Density, mean nearest-neighbour distance and formation energy of crystals that contain tantalum

The density, mean nearest-neighbour distance and formation energy listed here for 9 crystals that contain tantalum are calculated values (MACE-MPA-0, MACE). The mean atomic mass is taken from the formula, not computed.

| crystal | structure | density (g/cm³) | mean atomic mass (u) | mean nearest-neighbour distance (Å) | formation energy (eV/atom) |
|---|---|---|---|---|---|
| Ta2W3Mo | Cmm2 | 16.7 | 168.2 | 2.7441 | −0.04 |
| Ta6As5P | P-62m | 12.1 | 124.3 | 2.5818 | −0.55 |
| LiTa2AgSe6 | R3 | 6.9 | 95.1 | 2.5290 | −0.55 |
| TaNb3Se8 | Cmmm | 6.4 | 91.0 | 2.5544 | −0.63 |
| TaW4Si9Ge | I4mm | 9.9 | 82.8 | 2.6208 | −0.32 |
| Ta3VN5 | Cm | 11.2 | 73.8 | 2.0730 | −1.07 |
| Ta3V2N5 | Amm2 | 11.7 | 71.5 | 2.1560 | −0.98 |
| TaCrMo2N4 | P-6m2 | 10.0 | 60.1 | 2.1496 | −0.54 |
| KNaTa2O6 | Amm2 | 6.7 | 52.0 | 2.1529 | −2.81 |

Sorting by mean atomic mass roughly sorts by mean nearest-neighbour distance as well, with larger mean nearest-neighbour distances mostly among crystals of higher mean atomic mass. The tendency fails for LiTa2AgSe6 compared with TaW4Si9Ge. Its mean atomic mass is higher (95.1 u against 82.8 u), but its mean nearest-neighbour distance is smaller (2.5290 Å against 2.6208 Å).

Compared with KNaTa2O6, Ta3VN5 too combines a higher mean atomic mass (73.8 u against 52.0 u) with a smaller mean nearest-neighbour distance (2.0730 Å against 2.1529 Å). The mean nearest-neighbour distance ranges from 2.0730 Å for Ta3VN5 to 2.7441 Å for Ta2W3Mo.